# Crystals that contain aluminium: formation energy, minimum direct gap and volume per atom

The table below lists the formation energy, minimum direct gap and volume per atom of 10 crystals that contain aluminium. I calculated all values with revPBE in GPAW.

```
crystal            formation energy (eV/atom)  minimum direct gap (eV)  volume per atom (Å³)
AlGaInN3 (Imm2)                         -0.03                     1.12                  10.6
ScAl2GaO6 (R3)                          -2.61                     4.07                  10.1
AlGa3As2P2 (Amm2)                       -0.42                     0.96                  22.9
ScAlGa2O6 (R3)                          -2.33                     3.63                  10.4
Al2GaInN4 (P3m1)                        -0.54                     1.13                  12.5
YAlGaN3 (Imm2)                          -0.65                     1.29                  11.3
Al3As2P (Imm2)                          -0.54                     1.70                  23.0
ScAlCu2O4 (P-3m1)                       -2.00                     2.20                  12.0
InAlN2 (R-3m)                           -0.14                     1.99                  10.9
LaYAl2O6 (R32)                          -3.06                     4.66                  11.0
```

The highest formation energy in the table belongs to AlGaInN3, at -0.03 eV/atom, and the lowest to LaYAl2O6, at -3.06 eV/atom. I see a general tendency for the minimum direct gap to be smaller when the formation energy is higher. It is a tendency, not a law. The rule does not hold for InAlN2 compared with Al2GaInN4. Its formation energy is higher (-0.14 eV/atom versus -0.54 eV/atom), but its minimum direct gap is larger (1.99 eV versus 1.13 eV). Splitting the table in two, I get a mean formation energy of -2.50 eV/atom for the 4 crystals that contain oxygen and of -0.39 eV/atom for the rest.